**Calculation of formation energy, mean nearest-neighbour distance and density for crystals of space group Pmmm**

Calculations were carried out with the unnamed code at the r2SCAN level for 13 crystals of space group Pmmm. The formation energy, mean nearest-neighbour distance and density obtained are listed below. The mean atomic mass is not a result of the calculations but follows directly from the chemical formula.

```json
[
  {"crystal": "Cu3Pt", "formation energy (eV/atom)": -0.1167, "mean atomic mass (u)": 96.4, "mean nearest-neighbour distance (Å)": 2.54, "density (g/cm³)": 12.771},
  {"crystal": "Fe2Co3Ni2Pt", "formation energy (eV/atom)": -0.1410, "mean atomic mass (u)": 75.1, "mean nearest-neighbour distance (Å)": 2.49, "density (g/cm³)": 10.739},
  {"crystal": "CuPd2Sn", "formation energy (eV/atom)": -0.3264, "mean atomic mass (u)": 98.8, "mean nearest-neighbour distance (Å)": 2.74, "density (g/cm³)": 10.651},
  {"crystal": "Ni5Cu4Pd3Sn4", "formation energy (eV/atom)": -0.1285, "mean atomic mass (u)": 83.9, "mean nearest-neighbour distance (Å)": 2.66, "density (g/cm³)": 10.006},
  {"crystal": "Ti2NbRu4Mo", "formation energy (eV/atom)": -0.4261, "mean atomic mass (u)": 86.1, "mean nearest-neighbour distance (Å)": 2.65, "density (g/cm³)": 9.682},
  {"crystal": "ZnAlCuBi2", "formation energy (eV/atom)": 0.3416, "mean atomic mass (u)": 114.8, "mean nearest-neighbour distance (Å)": 2.74, "density (g/cm³)": 8.225},
  {"crystal": "Pb2TeSe", "formation energy (eV/atom)": -0.5795, "mean atomic mass (u)": 155.2, "mean nearest-neighbour distance (Å)": 3.13, "density (g/cm³)": 8.011},
  {"crystal": "Cd3Pb3Te5S", "formation energy (eV/atom)": -0.4147, "mean atomic mass (u)": 135.7, "mean nearest-neighbour distance (Å)": 3.05, "density (g/cm³)": 7.444},
  {"crystal": "Cd2Ge2Te3Se", "formation energy (eV/atom)": -0.2193, "mean atomic mass (u)": 104.0, "mean nearest-neighbour distance (Å)": 2.93, "density (g/cm³)": 6.568},
  {"crystal": "ZnAlCuSb2", "formation energy (eV/atom)": 0.2533, "mean atomic mass (u)": 79.9, "mean nearest-neighbour distance (Å)": 2.68, "density (g/cm³)": 6.207},
  {"crystal": "ZnAlCuAs2", "formation energy (eV/atom)": 0.1346, "mean atomic mass (u)": 61.2, "mean nearest-neighbour distance (Å)": 2.53, "density (g/cm³)": 5.202},
  {"crystal": "ZrTi3Si4", "formation energy (eV/atom)": -0.5216, "mean atomic mass (u)": 43.4, "mean nearest-neighbour distance (Å)": 2.69, "density (g/cm³)": 4.713},
  {"crystal": "ZnAlCuP2", "formation energy (eV/atom)": 0.0932, "mean atomic mass (u)": 43.6, "mean nearest-neighbour distance (Å)": 2.43, "density (g/cm³)": 4.074}
]
```

Among the crystals listed, the mean nearest-neighbour distance is largest for Pb2TeSe, at 3.13 Å, and smallest for ZnAlCuP2, at 2.43 Å. The mean nearest-neighbour distance and the mean atomic mass are found to rise together in most cases. A departure from this tendency is seen for ZrTi3Si4 and Cu3Pt. Although the mean nearest-neighbour distance of ZrTi3Si4 (2.69 Å) is larger than that of Cu3Pt (2.54 Å), its mean atomic mass is lower, at 43.4 u against 96.4 u. For ZnAlCuSb2 relative to Ti2NbRu4Mo, too, the tendency is not observed. With 2.68 Å against 2.65 Å, the mean nearest-neighbour distance of ZnAlCuSb2 is larger, whereas its mean atomic mass of 79.9 u is lower than the value of 86.1 u found for Ti2NbRu4Mo. Descending one group in the series ZnAlCuP2 2.43 Å, ZnAlCuAs2 2.53 Å, ZnAlCuSb2 2.68 Å, ZnAlCuBi2 2.74 Å, with all other elements unchanged, leads to a higher mean nearest-neighbour distance at each step.